## Computed values of Fermi velocity and lattice parameter a for crystals of space group F-43m

I used VASP with optB86b-vdW to calculate the Fermi velocity and lattice parameter a for 7 crystals of space group F-43m. The table gives the values I obtained.

```
crystal,mean Fermi velocity (×10⁵ m/s),a (Å)
Li2CdIr,5.3,6.29
Li2ZnIr,5.9,5.97
Li2InIr,7.8,6.28
Li2GaIr,8.2,5.97
LiMgAuPd,8.4,6.34
LiMgHgPd,9.5,6.47
LiZnAuSn,10.3,6.57
```

In general I found that a higher Fermi velocity goes together with a larger lattice parameter a, but not in every case. An example that breaks the pattern is Li2GaIr compared with Li2CdIr. Its Fermi velocity (8.2 ×10⁵ m/s) is higher than that of Li2CdIr (5.3 ×10⁵ m/s), and still its lattice parameter a (5.97 Å) is smaller than the 6.29 Å of Li2CdIr. At the top of the range for Fermi velocity is LiZnAuSn with 10.3 ×10⁵ m/s, and at the bottom is Li2CdIr with 5.3 ×10⁵ m/s.